Computed Fermi velocity and density of states near the Fermi level of crystals that contain copper

This table gives the Fermi velocity and density of states near the Fermi level of 6 crystals that contain copper. The values come from PBE+D3 calculations run in CP2K 2026.2. These calculations start from structures relaxed with PBEsol. The mean atomic mass is not a result of the calculations. It follows from the formula.

| crystal | structure | mean atomic mass (u) | mean Fermi velocity (×10⁵ m/s) | DOS within 0.2 eV of the Fermi level (states/eV per atom) |
|---|---|---|---|---|
| LaCu2 | P6/mmm | 89 | 5.596 | 0.58 |
| CuAgAuSn | P3m1 | 122 | 9.305 | 0.38 |
| In2CuAg | P3m1 | 100 | 9.163 | 0.35 |
| AlCu | CsCl type | 45 | 9.126 | 0.32 |
| AlCu | R-3m | 45 | 9.800 | 0.30 |
| Al2CuAg | P3m1 | 56 | 8.641 | 0.27 |

The density of states near the Fermi level varies without a clear pattern when the crystals are compared by Fermi velocity. Among these crystals, the Fermi velocity is highest for AlCu (R-3m) (9.800 ×10⁵ m/s). It is lowest for LaCu2 (5.596 ×10⁵ m/s).